Table of Debye temperature, minimum optical phonon frequency, density and Young's modulus for crystals of three elements

The following table reports calculated Debye temperature, minimum optical phonon frequency, density and Young's modulus for 6 crystals of three elements. The calculations were made with MACE-MPA-0+D3(BJ), and MACE 0.3.16 was used throughout.

| crystal | elastic Debye temperature (K) | min. optical phonon at Γ (cm⁻¹) | density (g/cm³) | Young's modulus (GPa) |
|---|---|---|---|---|
| TaNbSb2 (Imm2) | 332.3 | 104.7 | 10.3 | 202 |
| TaAgN2 (R-3m) | 367.8 | −73.5 | 9.7 | 178 |
| LuYO3 (R32) | 422.9 | 131.1 | 7.4 | 181 |
| Y3Sc4N7 (R-3m) | 764.9 | 84.5 | 5.1 | 359 |
| Si3SnO8 (C2) | 365.4 | 74.3 | 3.0 | 45 |
| Li2MgO2 (P-3m1) | 892.5 | 288.8 | 2.7 | 203 |

Taken as a whole, the table shows a lower density for crystals whose Debye temperature is higher. An exception is found in LuYO3 and Si3SnO8. The Debye temperature of LuYO3 is higher (422.9 K against 365.4 K), but its density, at 7.4 g/cm³, is higher than that of Si3SnO8, at 3.0 g/cm³. The 3 crystals that contain oxygen have a mean density of 4.4 g/cm³, while the remaining crystals have a mean of 8.4 g/cm³. Where a phonon frequency in the table carries a negative sign, the frequency is in fact imaginary. The structure is then unstable in the form considered.